The effective electron mass and band gap below were calculated for 13 crystals of four elements with PBEsol, using CP2K 2026.2. All crystal structures had first been relaxed with PBE. Unlike the other columns, mean atomic mass is taken from the formula rather than calculated. As a rule, band gaps calculated with PBEsol fall below measured values.

```json
[
  {"crystal": "ZnCd3Te2Se2 (Cmm2)", "mean atomic mass (u)": 102.0, "electron mass (mₑ)": 0.04, "band gap (eV)": 0.33},
  {"crystal": "Zn8Te3Se3S2 (Pm)", "mean atomic mass (u)": 75.4, "electron mass (mₑ)": 0.08, "band gap (eV)": 0.30},
  {"crystal": "MgZnGe2O6 (R3)", "mean atomic mass (u)": 33.1, "electron mass (mₑ)": 0.25, "band gap (eV)": 2.52},
  {"crystal": "Mg2HfTiO6 (P4/mmm)", "mean atomic mass (u)": 37.1, "electron mass (mₑ)": 0.26, "band gap (eV)": 0.47},
  {"crystal": "Al5GaAsP5 (Pmm2)", "mean atomic mass (u)": 36.2, "electron mass (mₑ)": 0.31, "band gap (eV)": 1.32},
  {"crystal": "RbNaAu6S4 (Cm)", "mean atomic mass (u)": 118.2, "electron mass (mₑ)": 0.35, "band gap (eV)": 0.96},
  {"crystal": "CsRbAu6S4 (Cm)", "mean atomic mass (u)": 127.4, "electron mass (mₑ)": 0.37, "band gap (eV)": 1.36},
  {"crystal": "Ca2TaAlO6 (P4/mmm)", "mean atomic mass (u)": 38.4, "electron mass (mₑ)": 0.41, "band gap (eV)": 1.68},
  {"crystal": "SiGeSnO6 (P2)", "mean atomic mass (u)": 35.0, "electron mass (mₑ)": 0.47, "band gap (eV)": 2.71},
  {"crystal": "SrZr2PbO6 (Cm)", "mean atomic mass (u)": 57.3, "electron mass (mₑ)": 0.65, "band gap (eV)": 3.45},
  {"crystal": "LaLuNb2O8 (C2)", "mean atomic mass (u)": 52.3, "electron mass (mₑ)": 1.41, "band gap (eV)": 3.59},
  {"crystal": "Mo2TeSO12 (I4mm)", "mean atomic mass (u)": 34.0, "electron mass (mₑ)": 1.49, "band gap (eV)": 0.93},
  {"crystal": "LiNb2HO6 (R3)", "mean atomic mass (u)": 29.0, "electron mass (mₑ)": 1.67, "band gap (eV)": 3.02}
]
```

By and large, the crystals with the larger effective electron mass are also those with the larger band gap. Compare Mo2TeSO12 with MgZnGe2O6. With 1.49 mₑ, Mo2TeSO12 has the larger effective electron mass (against 0.25 mₑ), yet its band gap of 0.93 eV is smaller than the 2.52 eV of MgZnGe2O6. The effective electron mass is largest for LiNb2HO6, at 1.67 mₑ, and smallest for ZnCd3Te2Se2, at 0.04 mₑ. The 3 crystals that contain zinc have a mean effective electron mass of 0.12 mₑ. The others average 0.74 mₑ.